# Calculated volume per atom, band gap and density for crystals of space group I4mm

The rows hold 13 crystals of space group I4mm. Their volume per atom, band gap and density are calculated values, obtained with PW91 in SIESTA. The mean atomic mass is not a calculated result. It follows from the formula.

| crystal | volume per atom (Å³) | mean atomic mass (u) | band gap (eV) | density (g/cm³) |
|---|---|---|---|---|
| TiTaNb5N7 | 10.7 | 56.5 | 0.00 | 8.747 |
| LaIrSi3 | 18.5 | 83.1 | 0.00 | 7.462 |
| BaSrTi2O6 | 12.8 | 41.7 | 1.79 | 5.399 |
| WMoO5 | 17.9 | 51.4 | 0.00 | 4.780 |
| WGeO5 | 16.8 | 48.1 | 1.70 | 4.762 |
| TaSbO5 | 19.1 | 54.7 | 1.25 | 4.748 |
| WSnO5 | 19.3 | 54.6 | 1.60 | 4.702 |
| NbWO5 | 18.6 | 51.0 | 0.00 | 4.555 |
| TaNbO5 | 19.1 | 50.6 | 1.20 | 4.397 |
| TaVO5 | 17.2 | 44.6 | 0.15 | 4.312 |
| TiWO5 | 17.7 | 44.5 | 0.67 | 4.178 |
| Li4Zr3Ti | 20.8 | 43.7 | 0.00 | 3.482 |
| Li4ZrTi3 | 19.1 | 32.8 | 0.00 | 2.851 |

The band gap does not follow the mean atomic mass in any clear way. Of the crystals, 9 contain oxygen. Their mean band gap is 0.93 eV, against 0.00 eV for the others.